## Crystals of space group I4/mmm that contain selenium, with calculated volume per atom and density

For 6 crystals of space group I4/mmm that contain selenium, the volume per atom and density were calculated with PBE, using SIESTA 5.4.2. The results are given in the following table. Densities from PBE are usually slightly low, because the volumes come out slightly larger than measured.

\begin{tabular}{lrr}
\hline
crystal & volume per atom (Å³) & density (g/cm³) \\
\hline
Nb2Se5 & 40.7 & 3.388 \\
TlCu2Se2 & 22.3 & 7.284 \\
Mg4CuSe5 & 20.6 & 4.479 \\
FeCo8Se6S2 & 15.5 & 6.698 \\
Sc2SeO2 & 15.0 & 4.437 \\
FeCo8Se4S4 & 15.0 & 6.330 \\
\hline
\end{tabular}

The density ranges from 3.388 g/cm³ for Nb2Se5 to 7.284 g/cm³ for TlCu2Se2. The volume per atom does not follow the density in any evident way here. Density depends on two quantities only, the mean atomic mass and the volume per atom. Their ratio, in u/Å³, times 1.6605 gives g/cm³.